Here 12 crystals of space group Pm-3m that contain antimony are listed with density, mean nearest-neighbour distance, shear modulus and heat capacity at 300 K. These values were calculated in VASP with PBEsol.

\begin{tabular}{lrrrr}
\hline
crystal & density (g/cm³) & mean nearest-neighbour distance (Å) & shear modulus (GPa) & isobaric heat capacity at 300 K (J/(K·mol of atoms)) \\
\hline
La4BiSb3 & 6.91 & 3.2379 & 30 & 24.74 \\
La4Sb3P & 6.19 & 3.1723 & 34 & 24.69 \\
La4SbAs3 & 6.28 & 3.1011 & 38 & 24.57 \\
Y3ScSb4 & 5.98 & 3.0259 & 38 & 24.38 \\
Y4Sb3P & 5.76 & 3.0027 & 42 & 24.35 \\
Sc4Bi3Sb & 7.47 & 2.9550 & 33 & 24.30 \\
La4SbP3 & 5.61 & 3.0542 & 41 & 24.16 \\
Sc4BiSb3 & 6.28 & 2.9217 & 36 & 24.12 \\
Sc4Sb3P & 5.20 & 2.8440 & 43 & 24.02 \\
Sr3SbN & 4.87 & 2.7843 & 41 & 23.92 \\
Y4SbP3 & 4.99 & 2.8737 & 54 & 23.56 \\
Sc4SbP3 & 4.14 & 2.7053 & 57 & 22.97 \\
\hline
\end{tabular}

The shear modulus is highest for Sc4SbP3 (57 GPa). It is lowest for La4BiSb3 (30 GPa). Crystals with a higher density mostly have a lower shear modulus. The rule has exceptions.

The tendency fails for Sc4Sb3P and Sr3SbN. The density is 5.20 g/cm³ for Sc4Sb3P and 4.87 g/cm³ for Sr3SbN. The shear modulus is 43 GPa for Sc4Sb3P and 41 GPa for Sr3SbN, so that of Sc4Sb3P is higher. The 3 crystals that contain bismuth have a mean shear modulus of 33 GPa. For the others the mean is 43 GPa. In the series Sc4Sb3P 43 GPa, Y4Sb3P 42 GPa, La4Sb3P 34 GPa, one element moves down a group. The shear modulus drops with every step.